# Calculated shear modulus, bulk modulus and Poisson's ratio of crystals that contain aluminium

We list 10 crystals that contain aluminium in the table below. Each row shows the shear modulus, bulk modulus and Poisson's ratio of one crystal. These values were computed with rigid-ion Morse in LAMMPS.

| crystal | structure | shear modulus (GPa) | bulk modulus (GPa) | Poisson's ratio |
|---|---|---|---|---|
| AlFe3O6 | R3 | 120.1 | 241.3 | 0.2866 |
| BaZrAl2O6 | P2_1/c | 71.3 | 144.7 | 0.2882 |
| Li2Al2Si3GeO12 | P1 | 63.2 | 142.7 | 0.3069 |
| ScAl3O6 | R-3 | 111.2 | 253.2 | 0.3085 |
| MgSc2ZnAl2O8 | Imm2 | 79.3 | 186.9 | 0.3141 |
| ScAlO3 | Cm | 73.7 | 176.3 | 0.3167 |
| ZrTiAl4O10 | Amm2 | 80.3 | 201.1 | 0.3239 |
| MgAl4CoO8 | F-43m | 81.7 | 209.2 | 0.3272 |
| ZrAl2O5 | Cmcm | 76.1 | 200.3 | 0.3313 |
| Mg4ScAlO7 | P6_3/mmc | 48.5 | 152.5 | 0.3563 |

As a rule, a higher shear modulus goes with a higher bulk modulus in this table. AlFe3O6 and ScAl3O6 form an exception. AlFe3O6 has the higher shear modulus of the two, with 120.1 GPa against 111.2 GPa. Its bulk modulus, however, is lower, with 241.3 GPa against 253.2 GPa. Among these crystals, the bulk modulus is highest for ScAl3O6 (253.2 GPa). It is lowest for Li2Al2Si3GeO12 (142.7 GPa).

A calculated result does not prove that a crystal can be made. Some of these crystals exist only on paper.